## Distance to the site's neighbours, gap between filled and empty levels and change in volume per atom for a set of sulfur-doped crystals

The table lists the distance to the site's neighbours, gap between filled and empty levels and change in volume per atom of 14 sulfur-doped crystals, calculated with HSE06 in the unnamed code.

| crystal | crystal structure | defect | mean distance to neighbours (Å) | gap between filled and empty levels (eV) | change in volume (%) |
|---|---|---|---|---|---|
| SrAl4O7 | C2/c | S-doped, cell of 24 atoms | 2.261 | 5.213 | 3.97 |
| Sr2TaAlO6 | Fm-3m | S-doped, cell of 40 atoms | 2.259 | 4.604 | 4.06 |
| Ba2ZrO4 | I4/mmm | S-doped, cell of 35 atoms | 2.478 | 4.199 | 4.26 |
| CaSnO3 | R-3 | S-doped, cell of 40 atoms | 2.509 | 4.104 | 2.83 |
| CaTa4O11 | P6_322 | S-doped, cell of 32 atoms | 2.446 | 3.663 | 2.01 |
| Sr2SnO4 | Cmce | S-doped, cell of 28 atoms | 2.459 | 3.589 | 5.80 |
| Al4Bi2O9 | Pbam | S-doped, cell of 30 atoms | 2.306 | 3.566 | 4.21 |
| MgWO4 | P2/c | S-doped, cell of 24 atoms | 2.164 | 3.481 | 9.79 |
| MgTe | R3m | S-doped, cell of 24 atoms | 2.524 | 3.068 | -3.26 |
| SiB3 | Imma | S-doped, cell of 32 atoms | 1.905 | 1.268 | 0.84 |
| SiC | zinc blende | S-doped, cell of 54 atoms | 2.197 | 0.212 | 1.68 |
| Si | Cmcm | S-doped, cell of 60 atoms | 2.448 | 0.082 | 0.06 |
| InSb | wurtzite | S-doped, cell of 36 atoms | 2.700 | 0.000 | -0.75 |
| Ga4CdSb4Se | R3m | S-doped, cell of 30 atoms | 2.526 | 0.000 | -0.81 |

S-doped MgWO4 has the largest change in volume per atom, 9.79 %, and S-doped MgTe the smallest, -3.26 %. As a rule, where the change in volume per atom is larger, the gap between filled and empty levels is larger too. Against this tendency, S-doped MgWO4 has a larger change in volume per atom than S-doped SrAl4O7 (9.79 % against 3.97 %) and yet a smaller gap between filled and empty levels (3.481 eV against 5.213 eV). The mean change in volume per atom is 4.62 % among the 8 crystals that contain oxygen and -0.37 % among the rest.